Crystals of three elements and their minimum direct gap and effective hole mass

The table below lists the minimum direct gap and effective hole mass of 11 crystals of three elements, calculated with r2SCAN+D3(BJ) in the unnamed plane-wave code. Before these calculations, the structures had been relaxed with a different method, r2SCAN.

| crystal | structure | minimum direct gap (eV) | hole mass (mₑ) |
|---|---|---|---|
| Na3V6N11 | P4bm | 1.4 | 1.67 |
| CuAsS2 | Pnma | 0.4 | 1.02 |
| LaNbSe4 | I4_1/a | 1.1 | 0.95 |
| LiNbO3 | R3c | 4.1 | 1.94 |
| HfGeO4 | Pmn2_1 | 2.8 | 1.80 |
| Zn5Te4Se | R3m | 1.2 | 0.25 |
| Y2CdS4 | spinel | 1.6 | 0.57 |
| Al3InO6 | R-3 | 4.7 | 1.96 |
| ZrGeO4 | Pmn2_1 | 2.7 | 1.81 |
| LaNbS4 | I4_1/a | 1.6 | 1.13 |
| AlIn6As7 | Cm | 0.4 | 0.07 |

As a rule, the larger the effective hole mass, the larger the minimum direct gap, though not without exceptions. Zn5Te4Se and CuAsS2 break the rule: CuAsS2 has a larger effective hole mass (1.02 mₑ against 0.25 mₑ) and still a smaller minimum direct gap (0.4 eV against 1.2 eV). Averaged over the 4 crystals that contain oxygen, the minimum direct gap is 3.6 eV. The remaining crystals average 1.1 eV.